For 9 crystals that contain aluminium, maximum atomic spin moments as calculated with LDA using SIESTA 5.4.2. Crystal structures relaxed with PBE before these calculations. The mean atomic mass is not a calculated result. It follows from the formula.

```
crystal     structure  max. spin moment of an atom (μB)  mean atomic mass (u)
Al4CoNi2Ru       R-3m                             0.001                  48.2
Mn2AlC2          Cmmm                             0.001                  32.2
Al2CoRh        P4/mmm                             0.039                  54.0
Al5Co3Ru2       P-6m2                             0.791                  51.4
Y2AlFeO6        Fm-3m                             0.858                  35.7
TiAl2Ir        I4/mmm                             1.019                  73.5
TiAl2Pt       Heusler                             1.341                  74.2
KAl2MoF6        Fm-3m                             2.347                  30.3
MnAl4CoNi4       P4mm                             3.052                  45.7
```

In this table, mean atomic mass does not follow maximum atomic spin moment in any clear way.